Using SevenNet with SevenNet-l3i5, I obtained the longitudinal speed of sound, Poisson's ratio and volume per atom of 9 crystals of space group P4/mmm, listed in the table below.

\begin{tabular}{lrrr}
\hline
crystal & longitudinal speed of sound (km/s) & Poisson's ratio & volume per atom (Å³) \\
\hline
MnCo3 & 8.1 & 0.3922 & 10.18 \\
FeNiIr2 & 4.9 & 0.3344 & 12.70 \\
Al2CoIr & 5.7 & 0.3253 & 12.52 \\
Ca2TiNbO6 & 8.0 & 0.3164 & 12.58 \\
Sr2ZrRuO6 & 6.9 & 0.3007 & 13.64 \\
Sr2TiNbO6 & 7.2 & 0.2868 & 13.02 \\
Ca6SiGeO2 & 6.4 & 0.2705 & 21.17 \\
Ba2TiNbO6 & 6.6 & 0.2692 & 13.78 \\
Ba2TiPbO6 & 5.6 & 0.2366 & 14.81 \\
\hline
\end{tabular}

There is a general tendency for the Poisson's ratio to be lower when the volume per atom is larger. The tendency does not hold for FeNiIr2 and Al2CoIr. The volume per atom of FeNiIr2 is larger (12.70 Å³, against 12.52 Å³ for Al2CoIr). Its Poisson's ratio is higher (0.3344, against 0.3253).